Table of bulk modulus, volume per atom, Young's modulus and density for crystals that contain germanium

Calculations with MACE-MPA-0 in MACE 0.3.16 give the bulk modulus, volume per atom, Young's modulus and density of the 9 crystals that contain germanium listed below.

| crystal | bulk modulus (GPa) | volume per atom (Å³) | Young's modulus (GPa) | density (g/cm³) |
|---|---|---|---|---|
| WMoSi2Ge2 (Amm2) | 202.07 | 14.41 | 357 | 9.2 |
| Ge3SnPb2 (I-4m2) | 33.81 | 30.94 | 35 | 6.7 |
| Li4Zn2SiGeO8 (Pm) | 87.21 | 11.01 | 116 | 3.6 |
| Ni2PtRuSi2Ge2 (Pm) | 161.95 | 14.21 | 166 | 9.0 |
| YMn6GeSn5 (P-6m2) | 70.40 | 17.85 | 140 | 7.8 |
| Pd3PtSiGe3 (Pm) | 123.63 | 16.12 | 119 | 9.8 |
| HfSiGe2O8 (C2) | 18.04 | 18.08 | 43 | 3.7 |
| Mg4SiGe2SnN8 (P1) | 145.05 | 12.39 | 197 | 4.2 |
| Si2Ge3SnPbC (Pmm2) | 46.16 | 22.19 | 28 | 5.7 |

The highest Young's modulus belongs to WMoSi2Ge2 (357 GPa), the lowest Young's modulus to Si2Ge3SnPbC (28 GPa). There is a tendency for the Young's modulus to be higher in crystals whose bulk modulus is higher. The tendency does not hold for Si2Ge3SnPbC and HfSiGe2O8. The bulk modulus of Si2Ge3SnPbC is higher (46.16 GPa against 18.04 GPa), but its Young's modulus is lower (28 GPa against 43 GPa).